### Calculated volume per atom and density, crystals of three elements

This entry records the volume per atom and density of 13 crystals of three elements. The values came from PET-OMAD-S calculations run in UPET.

```
crystal	volume per atom (Å³)	density (g/cm³)
SnSiO4 (Pc)	17.23	3.39
AlGaF6 (R-3)	11.45	3.82
Ga2InP3 (Cmc2_1)	21.78	4.41
Ti2NbSi6 (C222)	14.01	4.71
SiGe2Sn5 (R3m)	29.62	5.37
BaSb2O6 (P-31m)	15.86	5.55
Ga3AsN2 (Cmc2_1)	14.34	6.02
In2AsP (P4/mmm)	21.48	6.48
Li3YBi2 (P-3m1)	21.96	6.65
GeSnPb6 (P-42m)	37.99	7.84
GePb3O8 (Immm)	13.00	8.75
BaPtGe (P2_13)	25.49	8.79
TaW6Mo (P2/m)	15.86	18.06
```

Of the crystals in the table, TaW6Mo had the highest density (18.06 g/cm³) and SnSiO4 the lowest density (3.39 g/cm³). Across these crystals, the volume per atom showed no clear dependence on the density. To get density in g/cm³, the mean atomic mass (in u) was divided by the volume per atom (in Å³) and the result multiplied by 1.6605.